## A table of point defects in crystals that contain zinc with defect formation energy and maximum gap near the Fermi level

This table lists 15 point defects in crystals that contain zinc. For each one it gives the defect formation energy and maximum gap near the Fermi level. All values were calculated with r2SCAN in VASP.

```
crystal     crystal structure                                             defect  defect formation energy (eV)  max. gap near the Fermi level (eV)
Mg5ZnO6                  P31m         Mg vacancy (site 1 of 2), cell of 35 atoms                           9.3                               3.225
MgZn3O4                  Amm2         Zn vacancy (site 2 of 2), cell of 31 atoms                           6.1                               1.579
MgZn2O3                P6_3mc         Zn vacancy (site 1 of 2), cell of 47 atoms                           6.1                               1.735
InGaZnO4                  R3m                  Ag interstitial, cell of 29 atoms                           5.1                               1.009
Y2ZnS4                 spinel                        S vacancy, cell of 27 atoms                           4.3                               1.168
Zn4SeS3                  P3m1          S vacancy (site 1 of 3), cell of 31 atoms                           4.3                               1.553
MgZn7O8                  Amm2          O vacancy (site 1 of 5), cell of 31 atoms                           4.2                               2.146
Mg2Zn5O7                  R3m          O vacancy (site 3 of 7), cell of 41 atoms                           4.1                               1.754
Zn3Hg2S5                  R3m          S vacancy (site 2 of 5), cell of 29 atoms                           4.0                               0.892
ZnPt3O6                  Cmmm          O vacancy (4-fold site), cell of 29 atoms                           3.1                               0.327
MgZnCdTe3                P3m1                  Cd interstitial, cell of 25 atoms                           2.3                               0.476
ZnGeP2                  I-42d                 P-on-Ge antisite, cell of 32 atoms                           1.5                               1.020
Mg2ZnCdO4              P4/mmm                Cd-on-Zn antisite, cell of 32 atoms                           0.7                               0.980
MgZnSe2                  R-3m                  Mg interstitial, cell of 29 atoms                           0.0                               0.835
ZnCd2Hg2S5                 Cm  Cd-on-Hg antisite (site 1 of 2), cell of 50 atoms                          −1.2                               0.927
```

- Which crystal has the largest maximum gap near the Fermi level? That's the Mg vacancy in Mg5ZnO6, at 3.225 eV. The smallest belongs to the O vacancy in ZnPt3O6, at 0.327 eV.
- Now compare the maximum gap near the Fermi level with the defect formation energy. A larger maximum gap near the Fermi level mostly comes with a higher defect formation energy.
- The trend isn't perfect. Compare the O vacancy in Mg2Zn5O7 with the Ag interstitial in InGaZnO4. Maximum gap near the Fermi level: 1.754 eV and 1.009 eV. Defect formation energy: 4.1 eV and 5.1 eV. So the O vacancy in Mg2Zn5O7 has the larger maximum gap near the Fermi level, but its defect formation energy is lower.
- Here's another one. The Cd-on-Hg antisite in ZnCd2Hg2S5 has the larger maximum gap near the Fermi level, 0.927 eV against 0.327 eV for the O vacancy in ZnPt3O6. But its defect formation energy is lower: −1.2 eV against 3.1 eV.
- There are 3 crystals here that contain cadmium. On average their maximum gap near the Fermi level is 0.794 eV, against 1.437 eV for the remaining ones.

We treat neutral defects only. Atoms are exchanged with the pure elements when we compute the energies.